## A table of volume per atom and effective electron mass for crystals of space group P4mm that contain oxygen

The table we put together listed the volume per atom and effective electron mass of 8 crystals of space group P4mm that contain oxygen, all calculated with vdW-DF-cx in SIESTA.

```
crystal,volume per atom (Å³),electron mass (mₑ)
MgSnO2,17.482,0.5
MgSn3O4,17.476,0.4
ZnSn3O4,16.965,0.4
MgPbO2,16.466,0.5
GePbO2,16.298,0.2
MgGeO2,14.987,0.8
BaCaSn2O6,14.044,0.2
BaTiO3,12.833,0.6
```

Between volume per atom and effective electron mass we found no clear relation in this table. Among the 4 crystals that contain magnesium, the average volume per atom was 16.603 Å³, against 15.035 Å³ among all the others. In the series MgGeO2 14.987 Å³, MgSnO2 17.482 Å³, MgPbO2 16.466 Å³, with only one element changed down a group, the volume per atom did not rise or fall all the way through. The largest volume per atom in the table belonged to MgSnO2 (17.482 Å³), and the smallest volume per atom belonged to BaTiO3 (12.833 Å³).